Point defects in crystals that contain niobium: distance to the site's neighbours and density of states near the Fermi level

For 8 point defects in crystals that contain niobium, distance to the site's neighbours and density of states near the Fermi level were calculated with PBE, using CP2K 2026.2. The table gives the results.

```json
[
  {"crystal": "NbAlMoC", "crystal structure": "P-6m2", "defect": "25% Cd", "mean distance to neighbours (Å)": 3.106, "DOS within 0.4 eV of the Fermi level (states/eV per atom)": 0.54},
  {"crystal": "NbSbSe4", "crystal structure": "–", "defect": "25% Pb, sheet", "mean distance to neighbours (Å)": 3.022, "DOS within 0.4 eV of the Fermi level (states/eV per atom)": 0.26},
  {"crystal": "Nb3Al", "crystal structure": "Pm-3n", "defect": "25% Mg", "mean distance to neighbours (Å)": 2.994, "DOS within 0.4 eV of the Fermi level (states/eV per atom)": 1.29},
  {"crystal": "Ti3NbAl2C2", "crystal structure": "P3m1", "defect": "25% Ge", "mean distance to neighbours (Å)": 2.765, "DOS within 0.4 eV of the Fermi level (states/eV per atom)": 0.50},
  {"crystal": "Nb4AlC3", "crystal structure": "P6_3/mmc", "defect": "4.17% Hf", "mean distance to neighbours (Å)": 2.215, "DOS within 0.4 eV of the Fermi level (states/eV per atom)": 0.27},
  {"crystal": "TiTaNb4N6", "crystal structure": "P3m1", "defect": "16.7% C", "mean distance to neighbours (Å)": 2.204, "DOS within 0.4 eV of the Fermi level (states/eV per atom)": 0.37},
  {"crystal": "TiNbAlC", "crystal structure": "P-3m1", "defect": "25% N", "mean distance to neighbours (Å)": 2.195, "DOS within 0.4 eV of the Fermi level (states/eV per atom)": 0.37},
  {"crystal": "Nb3VN4", "crystal structure": "P-6m2", "defect": "25% C", "mean distance to neighbours (Å)": 2.190, "DOS within 0.4 eV of the Fermi level (states/eV per atom)": 0.38}
]
```

In this table, distance to the site's neighbours and density of states near the Fermi level show no clear relation. NbAlMoC with 25% Cd has the largest distance to the site's neighbours in the table, 3.106 Å. Nb3VN4 with 25% C has the smallest, 2.190 Å.